Table of mean nearest-neighbour distance and density for crystals of space group Pmma

For 10 crystals of space group Pmma the mean nearest-neighbour distance and density were computed with WC, using SIESTA, and the results are listed below.

| crystal | mean nearest-neighbour distance (Å) | density (g/cm³) |
|---|---|---|
| Si3Ge | 2.3793 | 3.09 |
| SiGe | 2.3956 | 3.86 |
| Si3Sn | 2.4284 | 3.61 |
| Ca2SO | 2.5399 | 2.96 |
| HfTiSiGe | 2.6850 | 8.21 |
| Sr2SO | 2.6996 | 4.31 |
| Ba2SO | 2.8510 | 5.27 |
| AuTe2I | 2.8764 | 7.97 |
| HgTe2I | 2.8895 | 7.51 |
| In4Bi3Sb | 3.0810 | 8.51 |

If you compare densities and mean nearest-neighbour distances, the crystals with the higher densities mostly also have the larger mean nearest-neighbour distances. An example that does not fit is SiGe against Ca2SO: 3.86 g/cm³ against 2.96 g/cm³ in density, but 2.3956 Å against 2.5399 Å in mean nearest-neighbour distance, so the mean nearest-neighbour distance of SiGe is smaller. In Ca2SO 2.5399 Å, Sr2SO 2.6996 Å, Ba2SO 2.8510 Å, where only one element moves down its group, the mean nearest-neighbour distance goes up at each step.